### Crystals that contain cerium compared by volumes per atom

Listed below are 9 crystals that contain cerium together with their volumes per atom, as calculated in GPAW at the PBEsol level. The column of mean atomic masses needs no calculation, since it comes straight from the formula.

```
crystal             mean atomic mass (u)  volume per atom (Å³)
CeSb (rock salt)                   130.9                  30.6
Ce2GaSb4As (Cmmm)                  114.0                  23.6
LaCeCo2Si2 (P4mm)                   75.5                  18.4
CeGa6Pd (P4/mmm)                    83.1                  18.3
Ce2SO2 (P-3m1)                      68.9                  17.7
Na3CeF6 (Fm-3m)                     32.3                  17.6
CeIr2Si2 (I4/mmm)                  116.1                  16.5
CeMo2Si2C (P4/mmm)                  66.7                  15.4
CeHfO4 (P4/mmm)                     63.8                  11.9
```

For the volume per atom, the extremes are CeSb (30.6 Å³) and CeHfO4 (11.9 Å³), the former being the largest and the latter the smallest. The volume per atom and the mean atomic mass tend to rise together: a larger volume per atom mostly goes with a higher mean atomic mass. The trend does not hold for LaCeCo2Si2 and CeIr2Si2. Although the volume per atom of LaCeCo2Si2 is larger (18.4 Å³ against 16.5 Å³), its mean atomic mass of 75.5 u is lower than the 116.1 u of CeIr2Si2. The tendency fails too for Na3CeF6 relative to CeMo2Si2C. The volume per atom of Na3CeF6 is larger (17.6 Å³ and 15.4 Å³ respectively), but its mean atomic mass is lower (32.3 u and 66.7 u respectively). Whether all of these crystals can be made is not something these calculations reveal, and some exist only on paper.